# Table of elastic constant C11, lattice parameter a and elastic constant C12 for crystals with the half-Heusler structure

This report covers 16 crystals with the half-Heusler structure. For each of them I calculated the elastic constant C11, lattice parameter a and elastic constant C12 with SevenNet-0 in SevenNet, and the table gives the values.

| crystal | C11 (GPa) | a (Å) | C12 (GPa) |
|---|---|---|---|
| AlCuRh | 143.37 | 5.69 | 150.5 |
| TiRhAs | 183.99 | 5.92 | 128.5 |
| TaNiSi | 232.37 | 5.63 | 122.4 |
| AlCuAu | 107.24 | 5.92 | 120.3 |
| ZrCoP | 257.99 | 5.73 | 119.7 |
| HfNiSi | 226.85 | 5.81 | 114.9 |
| AlCuAg | 105.89 | 5.94 | 90.1 |
| ZrNiSn | 169.77 | 6.16 | 89.7 |
| AlGaAu | 90.42 | 6.13 | 80.0 |
| YHF | 62.30 | 5.51 | 74.1 |
| LuHgSn | 67.46 | 6.85 | 64.4 |
| YRuBi | 128.00 | 6.63 | 62.1 |
| AlInCu | 96.26 | 6.10 | 61.7 |
| MgCuBi | 77.07 | 6.46 | 48.8 |
| AlInHg | 37.19 | 6.75 | 44.9 |
| KInCu | 24.85 | 7.09 | -1.8 |

Among these results, YHF has the smallest lattice parameter a (5.51 Å) and KInCu the largest lattice parameter a (7.09 Å). Broadly, a crystal with a larger lattice parameter a has a lower elastic constant C12 in these results.

I note an exception in TiRhAs compared with YHF: its lattice parameter a is larger (5.92 Å versus 5.51 Å), while its elastic constant C12 is higher (128.5 GPa versus 74.1 GPa). I see a further case with LuHgSn and MgCuBi: LuHgSn has the larger lattice parameter a (6.85 Å, compared with 6.46 Å for MgCuBi), but its elastic constant C12 is higher, at 64.4 GPa against 48.8 GPa. I split the table: the mean lattice parameter a is 6.65 Å for the 3 crystals that contain indium and 6.03 Å for the remaining ones.